This table contains 10 crystals of space group P-6m2 and their elastic constant C33, maximum zone-centre phonon frequency without LO shift and shear modulus, each calculated with PBE in the unnamed code.

```
crystal     C33 (GPa)  max. phonon at Γ, no LO shift (cm⁻¹)  shear modulus (GPa)
CsBa2AsBr2         39                                 151.9                 10.0
Mg2TeSe           110                                 328.5                 23.3
LuGaIn2O6         223                                 650.9                 52.9
Ga2InCuO4         376                                 681.8                 63.5
Ti4SiGe           270                                 346.1                 78.5
Nb4PC2S           338                                 614.7                113.5
HfNb3C2N2         594                                 697.3                142.4
PtRu5             550                                 260.4                154.4
Mn6PtIr           574                                 309.8                156.8
RhRu3             582                                 256.5                166.7
```

The highest elastic constant C33 in the table belongs to HfNb3C2N2, at 594 GPa. The lowest elastic constant C33 belongs to CsBa2AsBr2, at 39 GPa. The shear modulus and the elastic constant C33 generally rise together across the table. The tendency does not hold for Mn6PtIr and HfNb3C2N2. Although Mn6PtIr has the higher shear modulus, 156.8 GPa compared with 142.4 GPa, its elastic constant C33 of 574 GPa is lower than the 594 GPa of HfNb3C2N2.

The results do not indicate which of these crystals can actually be made. Some of them have so far only been proposed on paper.